Crystals of space group Fm-3m that contain sulfur: density and lattice parameter a

Listed below are 10 crystals of space group Fm-3m that contain sulfur with their density and lattice parameter a. These are calculated values, obtained with MACE-MPA-0 in MACE 0.3.16. The mean atomic mass in the table is not a result of the calculations. It follows directly from the formula.

| crystal | density (g/cm³) | a (Å) | mean atomic mass (u) |
|---|---|---|---|
| Ba2ScNbS6 | 4.091 | 9.9402 | 60 |
| La2TiPtS6 | 5.506 | 9.5108 | 71 |
| ScTaPb2S6 | 5.916 | 9.7780 | 83 |
| Sr2MgReS6 | 4.284 | 9.6420 | 58 |
| ScPb2PS6 | 5.265 | 9.5145 | 68 |
| La2TiCuS6 | 4.615 | 9.4240 | 58 |
| Co9S8 | 5.544 | 9.8055 | 46 |
| Ba2AlOsS6 | 5.169 | 9.5801 | 68 |
| La2FeSnS6 | 4.901 | 9.5603 | 64 |
| La2TiNiS6 | 4.723 | 9.3259 | 58 |

The lattice parameter a does not follow the density in any clear way here. Averaged over the 3 crystals that contain titanium, the lattice parameter a is 9.4202 Å. For the remaining crystals it is 9.6887 Å. In the table, Ba2ScNbS6 has the largest lattice parameter a and La2TiNiS6 the smallest lattice parameter a, with values of 9.9402 Å and 9.3259 Å respectively.